# Density and volume per atom of crystals of space group P2/m

For this table we took 18 crystals of space group P2/m and ran PBE calculations in VASP to get their density and volume per atom. Unlike the other columns, the mean atomic mass needed no calculation, since the formula fixed it.

```
crystal   density (g/cm³)  mean atomic mass (u)  volume per atom (Å³)
BaHgI4                4.6                 140.9                 50.82
KTmI4                 4.2                 119.3                 47.52
Hf3SnSe8              5.9                 107.2                 29.95
GaBiSe4               5.9                  99.1                 27.88
Sb5P2                 5.9                  95.8                 26.79
Zr3HfS8               3.7                  59.1                 26.43
SnTeS4                4.3                  62.4                 24.38
La2O                  7.0                  97.9                 23.14
TiMoSe4               5.5                  76.6                 23.10
HoAuF4                5.8                  73.0                 20.93
Li4TmGe               3.8                  44.9                 19.76
Sc4BP3                3.4                  35.4                 17.46
Si                    3.1                  28.1                 15.14
MgH2                  1.0                   8.8                 14.12
Hf4O3                13.3                 108.9                 13.54
Si2N                  3.2                  23.4                 12.26
HfSiO4                6.1                  45.1                 12.22
CaRu2O4               6.0                  43.7                 12.14
```

The largest volume per atom in the table belonged to BaHgI4 (50.82 Å³), and the smallest volume per atom belonged to CaRu2O4 (12.14 Å³). We saw volume per atom follow mean atomic mass in the main, so that a higher mean atomic mass usually went with a larger volume per atom. An exception we marked was Hf4O3. Its mean atomic mass of 108.9 u was higher than the 59.1 u of Zr3HfS8, but its volume per atom of 13.54 Å³ came out smaller than the 26.43 Å³ of Zr3HfS8. We saw the same thing again with HfSiO4 and Si. Of the two, HfSiO4 had the higher mean atomic mass (45.1 u versus 28.1 u), and still it had the smaller volume per atom, 12.22 Å³ versus 15.14 Å³. We grouped together the 3 crystals that contain silicon. Their volume per atom averaged 13.21 Å³, while the other crystals averaged 25.20 Å³.